This report covers 8 crystals of space group P4_122. Their formation energy, lattice parameter a and maximum atomic spin moment were obtained from PBE+U calculations carried out in VASP and are given in the following table. The present calculations do not address whether all of these crystals can be made. Certain of them exist only on paper.

| crystal | formation energy (eV/atom) | a (Å) | max. spin moment of an atom (μB) |
|---|---|---|---|
| Li2FeF4 | -2.93 | 6.012 | 3.78 |
| FeAg2F4 | -1.77 | 7.159 | 3.78 |
| LiVZnO4 | -2.24 | 5.968 | 0.00 |
| NaLiCoF4 | -2.77 | 6.258 | 2.79 |
| MnZn2O4 | -1.82 | 6.021 | 3.18 |
| ZnCoIrO4 | -1.32 | 6.112 | 2.63 |
| ZnFeCoO4 | -1.62 | 5.903 | 4.29 |
| VZnCoO4 | -1.97 | 6.003 | 2.71 |

The data do not show any evident connection between the formation energy and the maximum atomic spin moment. Of the crystals in the table, ZnCoIrO4 has the highest formation energy, at -1.32 eV/atom, and Li2FeF4 the lowest, at -2.93 eV/atom.